Band gaps of crystals that contain hafnium

Calculated values of the band gaps for 11 crystals that contain hafnium are summarized below. The calculations used HSE06@PBE as implemented in GPAW. Prior to these calculations, the structures were relaxed with PBE+D3(BJ). Only the mean atomic mass is not a computed quantity here, as it is determined by the formula.

| crystal | structure | mean atomic mass (u) | band gap (eV) |
|---|---|---|---|
| Hf3TeSe2S3 | P31m | 102 | 0.95 |
| HfSn2Se6 | C2/m | 99 | 0.68 |
| Hf3SeS5 | P3m1 | 86 | 1.26 |
| Zr3HfSe6S2 | Pm | 83 | 1.00 |
| ZrHf2Se2S4 | Cm | 82 | 1.42 |
| HfS2 | CdI2 type | 81 | 1.73 |
| ZrHfTeO3 | Pmm2 | 74 | 1.13 |
| Zr2HfSeS5 | P3m1 | 67 | 1.19 |
| HfSn4S10 | P-3m1 | 65 | 1.92 |
| Zr2HfS6 | C2/m | 61 | 1.64 |
| ZrHfF8 | C222 | 42 | 8.46 |

The values of the band gap span a range between HfSn2Se6, at 0.68 eV, and ZrHfF8, at 8.46 eV. A larger band gap is mostly accompanied by a lower mean atomic mass in this set, though not in every case. Hf3SeS5 runs against this trend. Its band gap is larger than that of ZrHfTeO3 (1.26 eV against 1.13 eV), yet its mean atomic mass is higher (86 u against 74 u).